## Mean nearest-neighbour distance and surface energy computed for films with (311) faces

For 9 films with (311) faces we compute the mean nearest-neighbour distance and surface energy with EAM, using LAMMPS 22 Jul 2025, and collect the results in the table below.

| crystal | crystal structure | film | mean nearest-neighbour distance (Å) | surface energy (J/m²) |
|---|---|---|---|---|
| FeNi3(311) | Cu3Au type | 6.3 Å | 2.42 | 2.054 |
| Ni(311) | fcc | 11.5 Å | 2.45 | 1.973 |
| Nb(311) | bcc | 5.0 Å | 2.46 | 2.035 |
| Cu(311) | fcc | 10.8 Å | 2.51 | 1.406 |
| Ru(311) | fcc | 9.2 Å | 2.68 | 2.950 |
| Au(311) | fcc | 6.2 Å | 2.69 | 1.493 |
| Ag(311) | fcc | 4.9 Å | 2.82 | 0.752 |
| Al(311) | fcc | 10.9 Å | 2.84 | 1.012 |
| Mg(311) | fcc | 9.5 Å | 3.15 | 0.447 |

On the whole, the surface energy falls as the mean nearest-neighbour distance rises, although the trend admits exceptions. Ru(311) and Ni(311) depart from the trend. With a mean nearest-neighbour distance of 2.68 Å, Ru(311) exceeds Ni(311) (2.45 Å), yet the surface energy of Ru(311), 2.950 J/m², is higher than that of Ni(311), 1.973 J/m².